The following table gathers the minimum optical phonon frequency, band gap, volume per atom and shear modulus of 12 crystals of space group C2/m that contain oxygen. All values come from calculations with PBE, carried out in VASP 6.6.1.

```
crystal     min. optical phonon at Γ (cm⁻¹)  band gap (eV)  volume per atom (Å³)  shear modulus (GPa)
Hf2In2O7                                 44           2.59                 15.53                 25.7
MgHfO3                                   54           3.79                 13.08                 38.6
Sr2ScTaO6                                61           3.37                 13.45                 76.9
MgTiCu2O4                                68           0.90                 11.69                 50.4
Cd2Sn3O8                                 85           1.07                 14.29                 35.0
ScAlCu2O4                                93           1.91                 11.70                 57.4
Ga2O3                                   105           1.99                 11.00                 69.3
Mg4HfSiO8                               105           3.30                 10.95                 76.2
Mg4ZrSiO8                               105           3.13                 11.03                 74.3
Al2Ga2SiO8                              107           3.16                 10.21                 97.2
Mg4SiSnO8                               145           2.96                 10.92                 75.4
Li2AlGaO4                               204           4.51                  8.73                 83.3
```

In the table, Li2AlGaO4 has the highest minimum optical phonon frequency and Hf2In2O7 the lowest, with values of 204 cm⁻¹ and 44 cm⁻¹ respectively. On the whole, crystals with a higher minimum optical phonon frequency tend to have a smaller volume per atom, although the trend is not without exceptions. Looking closely, Cd2Sn3O8 and MgHfO3 do not fit the pattern. The minimum optical phonon frequency is 85 cm⁻¹ for Cd2Sn3O8 and 54 cm⁻¹ for MgHfO3, while the volume per atom is 14.29 Å³ for Cd2Sn3O8 and 13.08 Å³ for MgHfO3, so the volume per atom of Cd2Sn3O8 is larger. Among the crystals, 3 contain gallium. Their minimum optical phonon frequency averages 139 cm⁻¹, and that of the others averages 84 cm⁻¹.